### Density, volume per atom and formation energy in crystals with the spinel structure

For 8 crystals with the spinel structure, density, volume per atom and formation energy were calculated with PBE, using Quantum ESPRESSO. The table gives the results. Mean atomic masses come from the formulas, not from the calculations. Volumes from PBE tend to be slightly too large, which makes densities slightly too low.

```json
[
  {"crystal": "Sc2ZnSe4", "density (g/cm³)": 4.6, "mean atomic mass (u)": 67.31, "volume per atom (Å³)": 24.207, "formation energy (eV/atom)": -1.41},
  {"crystal": "Sc2FeSe4", "density (g/cm³)": 4.6, "mean atomic mass (u)": 65.95, "volume per atom (Å³)": 23.904, "formation energy (eV/atom)": -1.20},
  {"crystal": "AlCo2O4", "density (g/cm³)": 5.0, "mean atomic mass (u)": 29.83, "volume per atom (Å³)": 9.994, "formation energy (eV/atom)": -1.53},
  {"crystal": "Ga2CdO4", "density (g/cm³)": 6.3, "mean atomic mass (u)": 45.12, "volume per atom (Å³)": 11.910, "formation energy (eV/atom)": -1.61},
  {"crystal": "NiRh2S4", "density (g/cm³)": 5.7, "mean atomic mass (u)": 56.11, "volume per atom (Å³)": 16.419, "formation energy (eV/atom)": -0.47},
  {"crystal": "NaTi2O4", "density (g/cm³)": 3.7, "mean atomic mass (u)": 26.10, "volume per atom (Å³)": 11.806, "formation energy (eV/atom)": -2.74},
  {"crystal": "Co2SiO4", "density (g/cm³)": 5.1, "mean atomic mass (u)": 29.99, "volume per atom (Å³)": 9.717, "formation energy (eV/atom)": -1.52},
  {"crystal": "CrGa2O4", "density (g/cm³)": 5.4, "mean atomic mass (u)": 36.49, "volume per atom (Å³)": 11.121, "formation energy (eV/atom)": -1.57}
]
```

Sc2ZnSe4 has the largest volume per atom in the table, 24.207 Å³. Co2SiO4 has the smallest, 9.717 Å³. Sorting by mean atomic mass brings out a trend. A higher mean atomic mass generally means a larger volume per atom. The tendency does not always hold. For Co2SiO4, the mean atomic mass is higher than for NaTi2O4 (29.99 u against 26.10 u), and still its volume per atom is smaller (9.717 Å³ against 11.806 Å³).